The minimum direct gap and formation energy of crystals of three elements

For 8 crystals of three elements, the minimum direct gap and formation energy come from calculations with PBE in Quantum ESPRESSO. The table collects them. Unlike the other columns, the mean atomic mass was not calculated. It is taken from the formula.

| crystal | structure | mean atomic mass (u) | minimum direct gap (eV) | formation energy (eV/atom) |
|---|---|---|---|---|
| Al5Sb4P | R3m | 65 | 0.2 | -0.21 |
| Tl3SbTe3 | R3m | 160 | 0.6 | -0.22 |
| Al6AsP5 | P3m1 | 33 | 1.9 | -0.60 |
| MgZn4S5 | I-4m2 | 45 | 2.2 | -0.94 |
| Li6Br3N | I4/m | 30 | 2.4 | -1.13 |
| Sc3InN4 | C2/m | 38 | 1.4 | -1.34 |
| NbPO5 | P4/nmm | 29 | 3.5 | -2.45 |
| YTaO4 | I-4m2 | 56 | 3.1 | -3.21 |

Al5Sb4P has the highest formation energy in the table, -0.21 eV/atom. YTaO4 has the lowest, -3.21 eV/atom. The formation energy and the minimum direct gap tend to move in opposite directions. A higher formation energy usually comes with a smaller minimum direct gap. MgZn4S5 and Sc3InN4 break the tendency. With -0.94 eV/atom, MgZn4S5 has a higher formation energy than Sc3InN4, which has -1.34 eV/atom. Yet the minimum direct gap of MgZn4S5, 2.2 eV, is larger than that of Sc3InN4, 1.4 eV.